Scope: 14 crystals that contain molybdenum. Quantities: formation energy, mean nearest-neighbour distance and density of states near the Fermi level. Method: LDA, run in SIESTA. The mean atomic mass is given for reference. It comes from the formula, not from the calculations.

| crystal | structure | formation energy (eV/atom) | mean nearest-neighbour distance (Å) | mean atomic mass (u) | DOS within 0.2 eV of the Fermi level (states/eV per atom) |
|---|---|---|---|---|---|
| Mo3Se2S4 | P3m1 | −0.77 | 2.434 | 64 | 0.37 |
| TaMo | P4/nmm | −0.14 | 2.731 | 138 | 0.57 |
| NiMo3 | Pm-3n | 0.02 | 2.473 | 87 | 1.02 |
| TaWMoSi6 | Cm | −0.51 | 2.605 | 70 | 0.24 |
| CoPtMo2Si2 | R-3m | 0.13 | 2.406 | 84 | 0.82 |
| HfTi2MoC4 | C2/m | −0.79 | 2.152 | 52 | 0.32 |
| Ni2Mo2SiGe3 | Pm | −0.15 | 2.373 | 69 | 0.68 |
| ReMoP2Cl2 | P-6m2 | 0.00 | 2.485 | 69 | 0.82 |
| AlCo2Mo | Cmmm | −0.23 | 2.509 | 60 | 0.81 |
| W2MoSiC2 | Amm2 | −0.08 | 2.231 | 86 | 0.42 |
| VMo3N4 | P2/m | −1.25 | 2.100 | 49 | 0.51 |
| TiNbMo2 | Imm2 | −0.15 | 2.682 | 83 | 0.81 |
| TiMoSi4 | P4/mmm | −0.55 | 2.598 | 43 | 0.33 |
| WMo | P4/nmm | −0.01 | 2.707 | 140 | 0.53 |

The density of states near the Fermi level ranges from 0.24 states/eV per atom for TaWMoSi6 to 1.02 states/eV per atom for NiMo3. Crystals with a higher density of states near the Fermi level mostly have a higher formation energy as well.

Compare AlCo2Mo and W2MoSiC2. The density of states near the Fermi level is 0.81 states/eV per atom for AlCo2Mo and 0.42 states/eV per atom for W2MoSiC2, and the formation energy is −0.23 eV/atom for AlCo2Mo and −0.08 eV/atom for W2MoSiC2. The crystal with the higher density of states near the Fermi level thus has the lower formation energy, against the tendency. VMo3N4 also runs against the tendency. Its density of states near the Fermi level is higher than that of TaWMoSi6 (0.51 states/eV per atom against 0.24 states/eV per atom), yet its formation energy is lower than that of TaWMoSi6 (−1.25 eV/atom against −0.51 eV/atom).